## Table of volume per atom, density and band gap: crystals that contain selenium

Each row gives the calculated volume per atom, density and band gap of one of 8 crystals that contain selenium (PBE, CP2K). Densities from PBE are usually slightly too low, since its volumes are slightly larger than measured. Not all of these crystals need be makeable: such calculations do not show this, and some exist only on paper.

| crystal | volume per atom (Å³) | density (g/cm³) | band gap (eV) |
|---|---|---|---|
| ZnSnTeSe (R3m) | 29.384 | 5.52 | 0.25 |
| HfVSe4 (R-3m) | 21.831 | 6.91 | 0.00 |
| Cd4Se3S (Cm) | 29.093 | 5.13 | 0.59 |
| Ru3Te5Se (Cm) | 24.098 | 7.81 | 0.00 |
| ZnCd3HgTe4Se (C222) | 33.928 | 5.84 | 0.21 |
| AlTlSeS (P4/mmm) | 23.256 | 6.11 | 0.00 |
| AlAuSe2 (P3m1) | 26.261 | 6.04 | 0.00 |
| CdPb2Te2Se (P-3m1) | 31.420 | 7.58 | 0.22 |

ZnSnTeSe and Cd4Se3S almost match in volume per atom (29.384 Å³ against 29.093 Å³). Their band gaps, 0.25 eV and 0.59 eV, do not. The band gap mostly rises with the volume per atom: a larger volume per atom tends to come with a larger band gap. The trend fails for ZnCd3HgTe4Se against Cd4Se3S. With the larger volume per atom (33.928 Å³ against 29.093 Å³), ZnCd3HgTe4Se has the smaller band gap (0.21 eV against 0.59 eV). The 3 crystals that contain cadmium have a mean band gap of 0.34 eV, the others one of 0.05 eV.